### Calculated density, volume per atom and formation energy of crystals of space group P6_3mc

This table covers 6 crystals of space group P6_3mc. For each, it gives the density, volume per atom and formation energy, calculated with MACE-MPA-0 in MACE.

| crystal | density (g/cm³) | volume per atom (Å³) | formation energy (eV/atom) |
|---|---|---|---|
| GaInBiI | 5.609 | 38.518 | -0.1187 |
| DyAuSn | 11.081 | 23.885 | -0.8298 |
| Li6MgO4 | 2.089 | 9.391 | -1.9475 |
| SrSnO3 | 4.872 | 17.338 | -2.1646 |
| SiGeO4 | 2.374 | 19.198 | -2.3246 |
| Mg2ZnO3 | 3.671 | 12.213 | -2.3687 |

A trend links the two properties. When the density is higher, the volume per atom is usually larger as well. An exception is DyAuSn. Its density of 11.081 g/cm³ is higher than the 5.609 g/cm³ of GaInBiI. Its volume per atom of 23.885 Å³ is smaller than the 38.518 Å³ of GaInBiI. For a crystal, density equals mean atomic mass over volume per atom. A factor of 1.6605 converts u/Å³ to g/cm³.